### Band gap, basal-plane lattice thermal conductivity at 300 K and maximum zone-centre phonon frequency without LO shift of crystals that contain gallium from calculation

Here I collect 10 crystals that contain gallium and give their band gap, basal-plane lattice thermal conductivity at 300 K and maximum zone-centre phonon frequency without LO shift, each calculated with r2SCAN using the unnamed code.

```
crystal     structure  band gap (eV)  basal-plane lattice thermal conductivity at 300 K (W/(m K))  max. phonon at Γ, no LO shift (cm⁻¹)
Ga7Sb3As4         R3m            0.0                                                         21.6                                   263
GaSb         wurtzite            0.4                                                         31.3                                   224
AlGa5As2P4       P3m1            0.7                                                         33.1                                   462
GaIn6P7           R3m            0.9                                                         38.5                                   363
Ga2In5P7          R3m            1.0                                                         31.8                                   370
Ga3In2P5          R3m            1.2                                                         34.6                                   380
Ga5As3P2          R3m            1.3                                                         37.1                                   376
AlGa4As2P3        R3m            1.6                                                         37.4                                   448
AlGa4N5           R3m            2.5                                                        145.1                                   795
Ga3AlN4           R3m            2.6                                                        148.3                                   785
```

I find the largest band gap for Ga3AlN4, 2.6 eV, and the smallest for Ga7Sb3As4, 0.0 eV. Crystals with a larger band gap mostly have a higher basal-plane lattice thermal conductivity at 300 K as well.

Compare Ga3In2P5 with GaIn6P7. Although Ga3In2P5 has the larger band gap, 1.2 eV against 0.9 eV, its basal-plane lattice thermal conductivity at 300 K of 34.6 W/(m K) is lower than that of GaIn6P7, 38.5 W/(m K). Averaged over the 4 crystals that contain aluminium, the band gap is 1.9 eV, compared with 0.8 eV for the remaining crystals.